Computed lattice parameter c, density, mean nearest-neighbour distance and lattice parameter b: crystals of space group Fmm2 that contain selenium

For this exercise we took 7 crystals of space group Fmm2 that contain selenium and calculated their lattice parameter c, density, mean nearest-neighbour distance and lattice parameter b with SevenNet-0, using SevenNet. The results are in the table.

| crystal | c (Å) | density (g/cm³) | mean nearest-neighbour distance (Å) | b (Å) |
|---|---|---|---|---|
| MgCu2SiSe2S2 | 10.718 | 4.04 | 2.28 | 7.8716 |
| Li2NbSe2 | 11.385 | 4.12 | 2.54 | 8.9708 |
| Mg2Zn2TeSe3 | 11.991 | 4.23 | 2.55 | 8.4667 |
| Ag2HgGeSe2S2 | 12.038 | 5.72 | 2.43 | 8.4127 |
| CdAg2GeSe2S2 | 12.087 | 5.06 | 2.43 | 8.3767 |
| MgAg2GeSe2S2 | 12.310 | 4.47 | 2.41 | 8.2083 |
| ZnAg2GeSe2S2 | 12.454 | 4.99 | 2.40 | 8.0288 |

Of all the crystals, ZnAg2GeSe2S2 had the largest lattice parameter c (12.454 Å), while MgCu2SiSe2S2 had the smallest (10.718 Å). Next we compared the density with the lattice parameter c. Crystals with a higher density mostly had a larger lattice parameter c as well, though not in every case. The trend did not hold for every pair. Ag2HgGeSe2S2 had the higher density (5.72 g/cm³ against 4.47 g/cm³), yet its lattice parameter c (12.038 Å) was smaller than that of MgAg2GeSe2S2 (12.310 Å).